Zirconium-doped crystals and their change in volume per atom, distance to the site's neighbours and gap between filled and empty levels

The following table gives change in volume per atom, distance to the site's neighbours and gap between filled and empty levels for 11 zirconium-doped crystals. Each value is a calculated one. The method is PBE+D3(BJ), and the program is VASP 6.6.1.

\begin{tabular}{lrrrrr}
\hline
crystal & crystal structure & defect & change in volume (\%) & mean distance to neighbours (Å) & gap between filled and empty levels (eV) \\
\hline
Bi2Sb2Te3Se3 & R3m & Zr-doped, cell of 30 atoms & -0.763 & 2.74 & 0.00 \\
Bi3SbTe6 & Cm & Zr-doped, cell of 30 atoms & -1.010 & 2.94 & 0.00 \\
KNbCl6 & P2\_1 & Zr-doped, cell of 32 atoms & 0.603 & 2.47 & 0.00 \\
TiSnSeS3 & P3m1 & Zr-doped, cell of 24 atoms & -0.048 & 2.56 & 0.00 \\
HfSeS & P3m1 & Zr-doped, cell of 45 atoms & 0.053 & 2.67 & 0.14 \\
HfSnSe2S2 & P3m1 & Zr-doped, cell of 24 atoms & 0.205 & 2.65 & 0.14 \\
HfSe2 & CdI2 type & Zr-doped, cell of 27 atoms & 0.072 & 2.68 & 0.24 \\
HfSnSeS3 & P3m1 & Zr-doped, cell of 24 atoms & 0.083 & 2.62 & 0.41 \\
Hf3SeS5 & P3m1 & Zr-doped, cell of 36 atoms & 0.069 & 2.56 & 0.42 \\
HfSnS4 & P-3m1 & Zr-doped, cell of 24 atoms & 0.113 & 2.56 & 0.84 \\
HfIN & R-3m & Zr-doped, cell of 24 atoms & 0.279 & 2.17 & 0.90 \\
\hline
\end{tabular}

The change in volume per atom and the distance to the site's neighbours tend to move in opposite directions. A larger change in volume per atom usually goes with a smaller distance to the site's neighbours. Zr-doped HfSnSe2S2 and Zr-doped TiSnSeS3 go against this trend. Zr-doped HfSnSe2S2 has the larger change in volume per atom of the two, 0.205 % against -0.048 %. Yet its distance to the site's neighbours is larger: 2.65 Å against 2.56 Å. The smallest distance to the site's neighbours belongs to Zr-doped HfIN (2.17 Å). The largest belongs to Zr-doped Bi3SbTe6 (2.94 Å).